**Substitution energy and maximum gap near the Fermi level results for point defects in crystals that contain phosphorus**

For 20 point defects in crystals that contain phosphorus, the substitution energy and maximum gap near the Fermi level were calculated at the PBE level in VASP. The results are tabulated below.

| crystal | crystal structure | defect | substitution energy (eV) | max. gap near the Fermi level (eV) |
|---|---|---|---|---|
| Ga2BP3 | Pm | In-doped, cell of 24 atoms | 1.17 | 0.644 |
| AlGa3P4 | Amm2 | In-doped, cell of 32 atoms | 0.54 | 1.455 |
| Al2AsP | P3m1 | Ge-doped, cell of 36 atoms | 1.75 | 0.981 |
| Li4Zn4As3P | P-43m | Si-doped, cell of 48 atoms | 1.49 | 0.731 |
| Ga2AsP | C2 | C-doped, cell of 36 atoms | 2.69 | 0.739 |
| Al5As4P | R3m | S-doped, cell of 40 atoms | 0.45 | 1.042 |
| Ga3In3As2P4 | P3m1 | S-doped, cell of 36 atoms | -0.23 | 0.227 |
| K2PH4N | Pm | Rb-doped, cell of 32 atoms | 0.03 | 2.009 |
| AlGa2In2P5 | I-4m2 | As-doped, cell of 50 atoms | 0.14 | 0.995 |
| InP | zinc blende | S-doped, cell of 32 atoms | 0.16 | 0.329 |
| Al3AsP2 | Cm | Ge-doped, cell of 24 atoms | 1.86 | 0.747 |
| Al7As5P2 | R3m | Be-doped, cell of 42 atoms | 1.53 | 1.266 |
| BP | wurtzite | Ga-doped, cell of 36 atoms | 1.87 | 1.050 |
| GaP | I-4m2 | Ge-doped, +2.4% biaxial strain in the (001) plane, cell of 32 atoms | 1.50 | 1.014 |
| B2PN | Cm | O-doped, cell of 24 atoms | -0.42 | 0.570 |
| Al4PN3 | Pm | C-doped, +1.5% biaxial strain in the (001) plane, cell of 32 atoms | 2.84 | 0.806 |
| Li3PO4 | Pmn2_1 | Na-doped, cell of 32 atoms | 0.73 | 5.734 |
| LaZnPO | P4/nmm | Al-doped, −2.4% biaxial strain in the (001) plane, cell of 32 atoms | 0.33 | 0.762 |
| AlInP2 | Cm | Pb-doped, cell of 32 atoms | 2.38 | 0.587 |
| Al5As3P2 | R3m | Sn-doped, cell of 30 atoms | 2.40 | 0.596 |

Of all entries, C-doped Al4PN3 had the highest substitution energy (2.84 eV) and O-doped B2PN the lowest (-0.42 eV). Sorting the entries by maximum gap near the Fermi level did not bring any order into the substitution energy. The maximum gap near the Fermi level of S-doped Al5As4P (1.042 eV) was close to that of Ga-doped BP (1.050 eV), while the substitution energy differed markedly, at 0.45 eV and 1.87 eV. Only neutral defects were considered. The energies given assumed that atoms were exchanged with the pure elements.